Table of mean nearest-neighbour distance, electron affinity and minimum direct gap for sheets that contain chlorine

Below are the mean nearest-neighbour distance, electron affinity and minimum direct gap for 9 sheets that contain chlorine. All values come from PBE+D3(BJ) calculations that I ran in Quantum ESPRESSO 7.5.

```
crystal                             form  mean nearest-neighbour distance (Å)  electron affinity (eV)  minimum direct gap (eV)
Zn2PCl                      single layer                                2.336                     4.0                      0.2
InSb2S4Cl                       2 layers                                2.552                     4.3                      1.6
Al2PCl                          2 layers                                2.252                     5.4                      1.8
AlAgCl4                         3 layers                                2.389                     3.5                      3.1
CdCl2      parallel, Cl over a deeper Cl                                2.653                     4.2                      3.8
CaCdCl4                     single layer                                2.679                     4.0                      4.2
MgZnCl4                         4 layers                                2.480                     3.4                      4.5
AlCl3                       single layer                                2.333                     2.4                      5.5
AlClO                           2 layers                                2.018                     2.1                      6.0
```

In general, a larger electron affinity goes with a smaller minimum direct gap in this set, with some exceptions. I find that Al2PCl and Zn2PCl break the tendency. Al2PCl has the larger electron affinity (5.4 eV to 4.0 eV), while its minimum direct gap, 1.8 eV, is larger than that of Zn2PCl, 0.2 eV. Of all entries, AlClO shows the largest minimum direct gap (6.0 eV), while Zn2PCl shows the smallest minimum direct gap (0.2 eV).